Effective hole mass, Debye temperature and shear modulus for a set of crystals that contain oxygen

This entry collects 10 crystals that contain oxygen. For each one, the effective hole mass, Debye temperature and shear modulus were calculated with PBEsol, and the runs were done in Quantum ESPRESSO.

| crystal | structure | hole mass (mₑ) | elastic Debye temperature (K) | shear modulus (GPa) |
|---|---|---|---|---|
| Li2SbPO6 | R-3 | 2.2 | 781.5 | 118 |
| HfGeO4 | Cmmm | 1.7 | 566.5 | 114 |
| ZrHf2SnO8 | Pmmm | 1.8 | 511.4 | 98 |
| HfSnO4 | Cmmm | 1.7 | 495.4 | 96 |
| ZnO | rock salt | 0.8 | 495.2 | 70 |
| YGaO3 | R3c | 2.4 | 499.6 | 69 |
| GeSb2O6 | P-31m | 0.6 | 408.2 | 48 |
| ScSbO4 | I4_1/amd | 1.7 | 399.0 | 38 |
| LiInO2 | P4_12_12 | 1.2 | 304.0 | 22 |
| Na3AgO | Pm-3m | 0.3 | 298.4 | 19 |

At 2.4 mₑ, YGaO3 tops the table in effective hole mass, while Na3AgO sits at the bottom with 0.3 mₑ. The Debye temperature mostly follows the effective hole mass. Crystals whose effective hole mass is larger generally show a higher Debye temperature. A case that breaks the pattern is YGaO3. Its effective hole mass of 2.4 mₑ is larger than the 1.7 mₑ of HfGeO4, and yet its Debye temperature, at 499.6 K, is lower than the 566.5 K of HfGeO4.